**Computed minimum direct gaps of crystals of four elements**

This table holds calculated values, not measured ones: the minimum direct gaps of 14 crystals of four elements, obtained with HSE06@PBE in GPAW. Before these calculations, I relaxed the crystal structures with PBEsol. The mean atomic mass is not a result of the calculations. It follows from the formula.

| crystal | mean atomic mass (u) | minimum direct gap (eV) |
|---|---|---|
| Pb6Te2Se3S (Pm) | 147.3 | 0.69 |
| ZnHgSnTe3 (Imm2) | 127.9 | 1.01 |
| NaLaMg4Bi4 (P2/m) | 109.5 | 0.81 |
| CsInBrCl (P4mm) | 90.8 | 3.68 |
| Cd4TeSeS2 (Cm) | 90.0 | 1.22 |
| Cs2CdPbCl6 (P4/mmm) | 79.8 | 3.04 |
| ZnCdHgS3 (P3m1) | 79.1 | 1.51 |
| Ba2TaBiO6 (Fm-3m) | 76.1 | 3.78 |
| MgBeHg2S4 (P3m1) | 70.3 | 1.19 |
| BaSrHf2O6 (Cmmm) | 67.8 | 5.57 |
| Na2TaNbO6 (R3) | 41.6 | 4.51 |
| SrCaZr2O6 (I-42m) | 40.6 | 5.73 |
| Y2AsPO8 (I-4m2) | 34.3 | 6.31 |
| CaCdS2O8 (Amm2) | 28.7 | 6.06 |

As a tendency, the mean atomic mass falls as the minimum direct gap rises in this table. CsInBrCl and MgBeHg2S4 go against this: with 3.68 eV against 1.19 eV, CsInBrCl has the larger minimum direct gap, while its mean atomic mass (90.8 u) is higher than that of MgBeHg2S4 (70.3 u).